# Crystals of space group R3m: Fermi velocity and density of states near the Fermi level

Calculations with PBE in FLEUR MaX-R8.1 provided the Fermi velocity and density of states near the Fermi level for the 11 crystals of space group R3m in the following table. Structural relaxation preceded the calculations and was done with PBEsol. No calculation is needed for the mean atomic mass, which is determined by the formula.

\begin{tabular}{lrrr}
\hline
crystal & mean Fermi velocity (×10⁵ m/s) & DOS within 0.2 eV of the Fermi level (states/eV per atom) & mean atomic mass (u) \\
\hline
HfTaCN & 7.81 & 0.29 & 96.36 \\
HfTiCN & 6.68 & 0.30 & 63.09 \\
HfNbCN & 6.74 & 0.33 & 74.35 \\
ZrNbCN & 6.73 & 0.33 & 52.54 \\
ZrHfN2 & 6.31 & 0.34 & 74.43 \\
TiNbCN & 6.37 & 0.34 & 41.70 \\
TiNbAsC & 2.99 & 0.37 & 56.93 \\
CuBiTe2 & 4.13 & 0.38 & 131.93 \\
SiPbSb2 & 6.37 & 0.41 & 119.70 \\
SiPbBi2 & 5.88 & 0.41 & 163.31 \\
ZrAgTeSe & 3.91 & 0.58 & 101.42 \\
\hline
\end{tabular}

The density of states near the Fermi level ranges from 0.29 states/eV per atom for HfTaCN to 0.58 states/eV per atom for ZrAgTeSe. Where the density of states near the Fermi level is higher, the Fermi velocity is in most cases lower. One case against the tendency: SiPbSb2, with a higher density of states near the Fermi level than TiNbAsC (0.41 states/eV per atom against 0.37 states/eV per atom), has a Fermi velocity of 6.37 ×10⁵ m/s, which is higher than the 2.99 ×10⁵ m/s of TiNbAsC. Split by whether they contain nitrogen, the crystals give mean values of density of states near the Fermi level of 0.32 states/eV per atom for the 6 that do and 0.43 states/eV per atom for those that do not.